Below are 15 films that contain indium, each with its ionisation energy and electron affinity as calculated with PBE in SIESTA 5.4.2. All calculations use structures relaxed beforehand with PBEsol.

| crystal | crystal structure | film | ionisation energy (eV) | electron affinity (eV) |
|---|---|---|---|---|
| YAlInN3(11-20) | P3m1 | 6.5 Å | 3.65 | 3.571 |
| Al3In2As4P(010) | Imm2 | 6.2 Å | 4.93 | 4.850 |
| Al2In3P5(11-20) | R3m | 8.1 Å | 5.35 | 3.966 |
| In3As2P(11-20) | P3m1 | 8.5 Å | 4.95 | 3.795 |
| Y2ScInN4(010) | C2/m | 5.0 Å | 2.98 | 2.833 |
| YSc2InN4(100) | I-4m2 | 11.6 Å | 3.45 | 2.433 |
| Al3In2As5(11-20) | R3m | 4.1 Å | 5.29 | 3.443 |
| InN(110) | zinc blende | 14.1 Å | 5.04 | 4.653 |
| GaInSb2(11-20) | R3m | 6.7 Å | 4.45 | 4.389 |
| ScAlInN3(001) | – | 10 Å, Al at the surface | 4.71 | 4.634 |
| AlIn4As3P2(100) | C2 | 9.4 Å | 4.29 | 3.307 |
| GaInAs2(010) | Cm | 8.3 Å | 4.87 | 3.736 |
| Sc2InN3(001) | – | 10 Å, Sc at the surface | 3.37 | 2.635 |
| GaInO3(100) | C2/m | 19.1 Å | 6.56 | 4.830 |
| Sc3InN4(11-20) | R-3m | 8.0 Å | 3.37 | 2.890 |

The electron affinity ranges from 2.433 eV for YSc2InN4(100) to 4.850 eV for Al3In2As4P(010). Ranking the crystals by ionisation energy and by electron affinity gives broadly similar orders, with a higher ionisation energy usually meaning a larger electron affinity. The tendency does not hold between Al3In2As5(11-20) and GaInSb2(11-20): the ionisation energy is 5.29 eV for Al3In2As5(11-20) and 4.45 eV for GaInSb2(11-20), but the electron affinity is 3.443 eV for Al3In2As5(11-20) and 4.389 eV for GaInSb2(11-20), so Al3In2As5(11-20) has the smaller electron affinity. For the 3 crystals that contain yttrium, the mean electron affinity comes to 2.946 eV. The remaining crystals average 3.927 eV.